# Crystals that contain fluorine: calculated band gap and net spin moment per atom

For 11 crystals that contain fluorine, the band gap and net spin moment per atom were determined by calculation. The method was r2SCAN and the code was GPAW. Prior to these calculations, all structures were relaxed using PBEsol.

```
crystal   structure  band gap (eV)  net moment per atom (μB)
Cs2MnHF5       I4mm            3.7                      0.33
CsNaMnF6      F-43m            3.7                      0.33
NiF2         rutile            3.4                      0.00
Cs2MnH5F       I4mm            2.9                      0.33
K2MnF4       I4/mmm            2.9                      0.00
MnF2         rutile            1.5                      1.67
FeF2         rutile            1.2                      0.00
K2IrF6        P-3m1            0.3                      0.11
CuRhF8         Imm2            0.3                      0.20
KVAg2F6       Fm-3m            0.0                      0.18
KCr2TlF6      Fm-3m            0.0                      0.80
```

The band gap and the net spin moment per atom do not appear to be related in any systematic way here.